## Crystals of three elements compared by densities of states near the Fermi level

For 14 crystals of three elements, the following table gives the densities of states near the Fermi level as calculated with SCAN in GPAW. The atomic positions and cell shapes were relaxed in advance, using LDA. We did not calculate the mean atomic mass. It is simply worked out from the chemical formula.

<table>
<tr><th>crystal</th><th>structure</th><th>DOS within 0.2 eV of the Fermi level (states/eV per atom)</th><th>mean atomic mass (u)</th></tr>
<tr><td>BaHfPt2</td><td>Amm2</td><td>0.705</td><td>176</td></tr>
<tr><td>CoCuAg</td><td>I4mm</td><td>0.680</td><td>77</td></tr>
<tr><td>ZrNbC</td><td>P2/m</td><td>0.616</td><td>65</td></tr>
<tr><td>NbCrC</td><td>P2/m</td><td>0.575</td><td>52</td></tr>
<tr><td>LaHfPt2</td><td>Amm2</td><td>0.563</td><td>177</td></tr>
<tr><td>Li2CuO2</td><td>C2/c</td><td>0.447</td><td>22</td></tr>
<tr><td>TiTaN2</td><td>P-6m2</td><td>0.422</td><td>64</td></tr>
<tr><td>MoGeO4</td><td>Cmmm</td><td>0.363</td><td>39</td></tr>
<tr><td>TaNbSi4</td><td>F222</td><td>0.281</td><td>64</td></tr>
<tr><td>Co2NiGe6</td><td>P-3m1</td><td>0.266</td><td>68</td></tr>
<tr><td>TaNbC</td><td>P2/m</td><td>0.251</td><td>95</td></tr>
<tr><td>TiTaSi4</td><td>F222</td><td>0.233</td><td>57</td></tr>
<tr><td>HfTaSi4</td><td>F222</td><td>0.204</td><td>79</td></tr>
<tr><td>W3Si4Ge2</td><td>C2/m</td><td>0.079</td><td>90</td></tr>
</table>

Knowing the mean atomic mass of a crystal here tells you little about its density of states near the Fermi level.